### Calculated net spin moment per atom and density of states near the Fermi level of crystals of three elements

For 8 crystals of three elements, the table gives net spin moment per atom and density of states near the Fermi level. The values come from AM05 calculations run in SIESTA. The calculations start from structures already relaxed with PBE.

```
crystal   structure  net moment per atom (μB)  DOS within 0.2 eV of the Fermi level (states/eV per atom)
FePtSb        P-62m                       0.9                                                       1.32
FeCoNi2       I-4m2                       1.4                                                       1.10
LiNi3C        Pm-3m                       0.0                                                       1.00
FeCoPd         I4mm                       1.6                                                       0.88
ZrCr4N5        R-3m                       1.0                                                       0.76
Fe5Ni4Pt       Pmmm                       1.6                                                       0.65
TaVSe5         I4mm                       0.1                                                       0.60
MnBiO3          R3m                       0.8                                                       0.13
```

The highest density of states near the Fermi level in the table belongs to FePtSb, at 1.32 states/eV per atom, and the lowest to MnBiO3, at 0.13 states/eV per atom. The net spin moment per atom and the density of states near the Fermi level of these crystals vary independently, as far as the table shows. For the 4 entries that contain iron, the mean density of states near the Fermi level comes to 0.99 states/eV per atom, while the rest come to 0.62 states/eV per atom.